Crystals of space group P-6m2 that contain antimony: elastic constant C44 and lattice parameter a

We calculated elastic constant C44 and lattice parameter a for 10 crystals of space group P-6m2 that contain antimony. All values come from SevenNet-0 calculations carried out in SevenNet.

```json
[
  {"crystal": "InNi2Sb", "C44 (GPa)": 37, "a (Å)": 3.9597},
  {"crystal": "Mn2BiSb", "C44 (GPa)": 35, "a (Å)": 4.1930},
  {"crystal": "LiMn6In3Sb3", "C44 (GPa)": 31, "a (Å)": 5.5142},
  {"crystal": "Na2LiSbO4", "C44 (GPa)": 29, "a (Å)": 3.6528},
  {"crystal": "InCu2Sb", "C44 (GPa)": 19, "a (Å)": 4.2031},
  {"crystal": "Gd2GaAu2Sb", "C44 (GPa)": 18, "a (Å)": 4.6461},
  {"crystal": "Ag2BiSb", "C44 (GPa)": 9, "a (Å)": 4.5459},
  {"crystal": "InAu2Sb", "C44 (GPa)": 7, "a (Å)": 4.3509},
  {"crystal": "Na6BiSb", "C44 (GPa)": 6, "a (Å)": 5.4299},
  {"crystal": "Na2AgSbO4", "C44 (GPa)": 4, "a (Å)": 3.7598}
]
```

Knowing the elastic constant C44 of a crystal in this set says little about its lattice parameter a. The highest elastic constant C44 in the table belongs to InNi2Sb (37 GPa), the lowest to Na2AgSbO4 (4 GPa).